### Calculated maximum atomic spin moment and substitution energy for point defects in crystals that contain oxygen

r2SCAN calculations in the unnamed plane-wave code supply the maximum atomic spin moment and substitution energy for the 8 point defects in crystals that contain oxygen of this table.

```json
[
  {"crystal": "TiO2", "crystal structure": "I4_1/amd", "defect": "Bi-doped, cell of 30 atoms", "max. spin moment of an atom (μB)": 0.15, "substitution energy (eV)": 8.3},
  {"crystal": "SrCa4O5", "crystal structure": "C2/m", "defect": "P-doped, cell of 30 atoms", "max. spin moment of an atom (μB)": 0.56, "substitution energy (eV)": 7.3},
  {"crystal": "Mg2SiO4", "crystal structure": "P-3m1", "defect": "N-doped, cell of 42 atoms", "max. spin moment of an atom (μB)": 0.48, "substitution energy (eV)": 6.1},
  {"crystal": "In2O3", "crystal structure": "R-3c", "defect": "Au-doped, cell of 30 atoms", "max. spin moment of an atom (μB)": 0.88, "substitution energy (eV)": 5.8},
  {"crystal": "Lu3GaO6", "crystal structure": "R-3", "defect": "Cd-doped, cell of 40 atoms", "max. spin moment of an atom (μB)": 0.10, "substitution energy (eV)": 4.5},
  {"crystal": "MgVO3", "crystal structure": "Cmcm", "defect": "Fe-doped, cell of 40 atoms", "max. spin moment of an atom (μB)": 3.69, "substitution energy (eV)": 4.0},
  {"crystal": "TiNiO3", "crystal structure": "R-3", "defect": "In-doped, cell of 40 atoms", "max. spin moment of an atom (μB)": 1.60, "substitution energy (eV)": 0.0},
  {"crystal": "MoSnO4", "crystal structure": "I4_1md", "defect": "Ta-doped, cell of 24 atoms", "max. spin moment of an atom (μB)": 1.67, "substitution energy (eV)": -3.1}
]
```

A larger maximum atomic spin moment mostly goes with a lower substitution energy. P-doped SrCa4O5 runs against this: its maximum atomic spin moment is larger than that of Cd-doped Lu3GaO6 (0.56 μB against 0.10 μB), yet its substitution energy is higher (7.3 eV against 4.5 eV). Of the crystals listed, Bi-doped TiO2 has the highest substitution energy, at 8.3 eV, and Ta-doped MoSnO4 the lowest, at -3.1 eV.

The defects are neutral, and their energies are for atoms exchanged with the pure elements.